The table below gives the calculated volume per atom and density of 14 crystals that contain tellurium, obtained with r2SCAN in VASP 6.6.1. Note on the columns: the mean atomic mass is taken from the formula, not calculated.

| crystal | structure | volume per atom (Å³) | density (g/cm³) | mean atomic mass (u) |
|---|---|---|---|---|
| Zn2HgTeS2 | P3m1 | 24.35 | 5.95 | 87.18 |
| TiSn3Te3SeS4 | Cm | 27.11 | 5.07 | 82.83 |
| HgPt2Te3 | P-3m1 | 25.42 | 10.60 | 162.26 |
| Cd2Pb3TeSe4 | Cm | 27.93 | 7.67 | 128.99 |
| ZnAg2GeTe4 | I-4 | 30.49 | 5.88 | 108.02 |
| Li8Te3O | Pm-3m | 18.66 | 3.37 | 37.86 |
| Cd3Hg2Te4Se | I-4m2 | 34.03 | 6.48 | 132.78 |
| Cu2HgSnTe4 | Ama2 | 30.26 | 6.56 | 119.60 |
| Tl2Te | CdI2 type | 36.35 | 8.17 | 178.79 |
| BaTiTe3 | P6_3/mmc | 32.60 | 5.79 | 113.60 |
| AlAgTeS | I2_12_12_1 | 25.59 | 4.78 | 73.63 |
| Sn4TeSeS2 | Pmmm | 27.29 | 5.67 | 93.19 |
| LaAsTe | Pnma | 28.88 | 6.54 | 113.81 |
| Cd3Hg2Te5 | R3m | 35.40 | 6.46 | 137.64 |

The density generally follows the mean atomic mass: where one is higher, the other is usually higher. Compare Cd3Hg2Te5 and Cu2HgSnTe4: 137.64 u against 119.60 u for the mean atomic mass, but 6.46 g/cm³ against 6.56 g/cm³ for the density, so the density of Cd3Hg2Te5 is lower despite its higher mean atomic mass. The highest density belongs to HgPt2Te3 (10.60 g/cm³), the lowest density to Li8Te3O (3.37 g/cm³).